Calculations with PBE, run in VASP 6.6.1, provide the density and volume per atom of the 10 crystals that contain carbon in the table below. The mean atomic mass in the table follows from the formula rather than from the calculations. The densities here come from PBE, which usually gives slightly too large volumes and hence slightly too low densities.

| crystal | mean atomic mass (u) | density (g/cm³) | volume per atom (Å³) |
|---|---|---|---|
| Si3C4 (C2/m) | 18.9 | 2.1 | 14.88 |
| K2Li2C (P6/mmm) | 20.8 | 1.0 | 33.19 |
| CCl2 (P-3m1) | 27.6 | 2.2 | 20.80 |
| TiC (P6/mmm) | 29.9 | 2.8 | 17.64 |
| Ti2C (P-6m2) | 35.9 | 4.6 | 12.87 |
| InC3S (Pm-3m) | 36.6 | 5.8 | 10.51 |
| Cs2CaPtC6N6 (Fm-3m) | 41.1 | 2.8 | 24.33 |
| CrSbC3 (cubic perovskite) | 42.0 | 5.8 | 11.93 |
| Zr2NbC2 (P6/mmm) | 59.9 | 5.0 | 19.96 |
| HfC (I-4m2) | 95.3 | 11.1 | 14.22 |

Crystals with a higher density mostly have a higher mean atomic mass as well. Compare Ti2C with Cs2CaPtC6N6: the density is 4.6 g/cm³ for Ti2C and 2.8 g/cm³ for Cs2CaPtC6N6, while the mean atomic mass is 35.9 u and 41.1 u. So the crystal with the higher density here has the lower mean atomic mass. More room per atom explains the lower density of Cs2CaPtC6N6: each atom occupies 24.33 Å³, against 12.87 Å³ in Ti2C. This difference exceeds the effect of its heavier atoms. The lowest density belongs to K2Li2C (1.0 g/cm³), the highest density to HfC (11.1 g/cm³).